For 6 crystals of space group P3m1, the table lists the band gap, density and volume per atom as computed with PBE+D3(BJ)-ATM+SOC. I ran all calculations in the unnamed code.

```
crystal	band gap (eV)	density (g/cm³)	volume per atom (Å³)
Al2GaP3	1.528	3.0	20.298
ZrHfNbN3	0.000	9.9	11.338
Al2GaAs3	1.037	4.2	22.837
Al2GaSb3	0.351	4.7	29.057
ZrHfTaN3	0.000	12.0	11.321
ZrHfMoN3	0.000	10.0	11.252
```

At the upper end of the volume per atom values lies Al2GaSb3 with 29.057 Å³. At the lower end lies ZrHfMoN3 with 11.252 Å³. As a rule, though not without exceptions, the crystals with a higher density are those whose volume per atom is smaller. Compare Al2GaSb3 and Al2GaP3. The density of Al2GaSb3 is higher (4.7 g/cm³ against 3.0 g/cm³), but its volume per atom is larger (29.057 Å³ against 20.298 Å³), contrary to the tendency. I find Al2GaSb3 denser than Al2GaP3 despite its larger volume per atom. The reason is the mean atomic mass, 81.49 u for Al2GaSb3 against 36.10 u for Al2GaP3, since density is that mass divided by the volume per atom. The series Al2GaP3 20.298 Å³, Al2GaAs3 22.837 Å³, Al2GaSb3 29.057 Å³ shows a steady rise in volume per atom from one member to the next. The 3 crystals that contain zirconium have a mean volume per atom of 11.304 Å³, against 24.064 Å³ for the rest.

The calculations say nothing about whether each of these crystals can be produced, and some have so far only been described on paper.